Each row is one of 15 crystals of space group P4/mmm, with its calculated maximum zone-centre phonon frequency without LO shift, minimum optical phonon frequency and volume per atom. The method was PET-OMat-S, and the program was UPET.

```
crystal    max. phonon at Γ, no LO shift (cm⁻¹)  min. optical phonon at Γ (cm⁻¹)  volume per atom (Å³)
LaYV2O6                                     736                           −253.7                 12.11
LiGaO2                                      658                            −91.1                  8.68
SrLuFe2O5                                   590                            −34.7                 12.59
ZrHfCN                                      540                            182.1                 12.34
HfTiN2                                      533                            195.9                 10.78
HfSiN2                                      498                           −392.1                 11.25
NbCoSi2                                     390                           −109.6                 13.38
Al5Cu3Pt2                                   363                             53.3                 13.97
Na4Zn2CS2                                   334                             50.3                 19.33
TiAl5AgMo                                   315                            127.9                 15.77
TiAl3                                       312                             79.4                 16.49
Al3Pt                                       290                             72.8                 15.56
Cu2PtRh                                     221                            113.0                 13.42
LaVZn2                                      193                             91.4                 19.94
Zn3SnTe4                                    123                            −63.0                 26.42
```

Zn3SnTe4 has the largest volume per atom in the table, 26.42 Å³. LiGaO2 has the smallest volume per atom, 8.68 Å³. Maximum zone-centre phonon frequency without LO shift and volume per atom run in opposite directions, as a rule. A higher maximum zone-centre phonon frequency without LO shift mostly comes with a smaller volume per atom. Na4Zn2CS2 and Cu2PtRh go against this. Na4Zn2CS2 has the higher maximum zone-centre phonon frequency without LO shift (334 cm⁻¹ against 221 cm⁻¹) but the larger volume per atom (19.33 Å³ against 13.42 Å³). SrLuFe2O5 and HfSiN2 are another exception. SrLuFe2O5 has the higher maximum zone-centre phonon frequency without LO shift, 590 cm⁻¹ against 498 cm⁻¹. Yet its volume per atom is larger, 12.59 Å³ against 11.25 Å³. The 3 crystals that contain zinc have a mean volume per atom of 21.90 Å³. The others average 13.03 Å³.

Where the table gives a negative frequency, that mode is imaginary. So the structure is not stable in the form shown.